## Crystals of space group Cmc2_1: volume per atom, band gap and density

The following table presents calculated values of the volume per atom, band gap and density for 8 crystals of space group Cmc2_1. The calculations were performed in VASP with r2SCAN. The column for the mean atomic mass is derived from the formula of each crystal rather than from the calculations.

| crystal | mean atomic mass (u) | volume per atom (Å³) | band gap (eV) | density (g/cm³) |
|---|---|---|---|---|
| MgZn3O4 | 35.56 | 11.9 | 1.834 | 4.982 |
| Na2GeS3 | 35.80 | 24.8 | 2.939 | 2.395 |
| MgZnCdO3 | 41.68 | 13.1 | 1.446 | 5.285 |
| WAs2 | 111.23 | 17.1 | 0.000 | 10.784 |
| Pd3PtSi2Ge2 | 89.47 | 15.5 | 0.000 | 9.564 |
| Na2GeO3 | 27.77 | 13.7 | 3.750 | 3.365 |
| CsRbS3 | 62.91 | 32.7 | 1.726 | 3.195 |
| AuSi2N3 | 49.19 | 11.1 | 2.053 | 7.352 |

In most cases, a larger band gap is accompanied by a lower density. AuSi2N3 departs from this tendency: its band gap is larger than that of CsRbS3 (2.053 eV against 1.726 eV), yet its density is higher (7.352 g/cm³ against 3.195 g/cm³). Among these crystals, the density is highest for WAs2 (10.784 g/cm³) and lowest for Na2GeS3 (2.395 g/cm³).